### Crystals of space group P3m1: density and volume per atom

The table below gives the density and volume per atom of 12 crystals of space group P3m1, calculated with r2SCAN in VASP 6.6.1. Unlike the other columns, the mean atomic mass is taken from the formula, not calculated.

```
crystal      density (g/cm³)  volume per atom (Å³)  mean atomic mass (u)
Al3Ga5N8               5.090                11.044                 33.85
TiWSi2C4               5.963                11.693                 41.99
Ti3V3Al2C4             4.694                11.747                 33.20
ScCdCuO3               6.311                11.792                 44.82
TaNbSi3C5              5.857                11.856                 41.82
TiNbAl2W2C2            8.955                13.592                 73.30
Ru2SiGe3               7.314                16.956                 74.69
Mg2Hg4Se3S3            6.130                26.727                 98.67
SiGe4Sn3               5.211                26.878                 84.34
Cd2SeS                 5.133                27.161                 83.96
Mg2TeS                 3.117                27.739                 52.07
In3Sb2P                5.361                31.954                103.16
```

Crystals with a larger volume per atom tend to have a higher mean atomic mass as well. Compare Mg2TeS with Mg2Hg4Se3S3: the volume per atom is 27.739 Å³ for Mg2TeS and 26.727 Å³ for Mg2Hg4Se3S3, so Mg2TeS has the larger volume per atom. Its mean atomic mass, however, is lower, 52.07 u against 98.67 u. Among these crystals, In3Sb2P has the largest volume per atom (31.954 Å³) and Al3Ga5N8 the smallest (11.044 Å³). The 3 crystals that contain sulfur have a mean volume per atom of 27.209 Å³, while the others have a mean of 16.390 Å³.